# Results for crystals with the rock-salt structure: Debye temperature and lattice parameter a

Using SevenNet 0.13.0, the Debye temperature and lattice parameter a of 8 crystals with the rock-salt structure were calculated with SevenNet-l3i5. The results are tabulated below.

\begin{tabular}{lrr}
\hline
crystal & elastic Debye temperature (K) & a (Å) \\
\hline
VC & 814.54 & 4.16 \\
TiN & 800.11 & 4.25 \\
HfN & 430.36 & 4.54 \\
ZrN & 593.12 & 4.61 \\
LuN & 456.22 & 4.75 \\
MgS & 512.82 & 5.23 \\
LuS & 228.84 & 5.38 \\
GdP & 298.65 & 5.73 \\
\hline
\end{tabular}

VC shows the highest Debye temperature of the table and LuS the lowest. Where the Debye temperature is higher, the lattice parameter a is usually smaller. Not all crystals follow this pattern. For MgS, the Debye temperature is 512.82 K and thus higher than the 430.36 K of HfN, while the lattice parameter a of MgS (5.23 Å) is larger than that of HfN (4.54 Å). The Debye temperature decreases steadily down the group in the series TiN 800.11 K, ZrN 593.12 K, HfN 430.36 K, in which only one element is varied.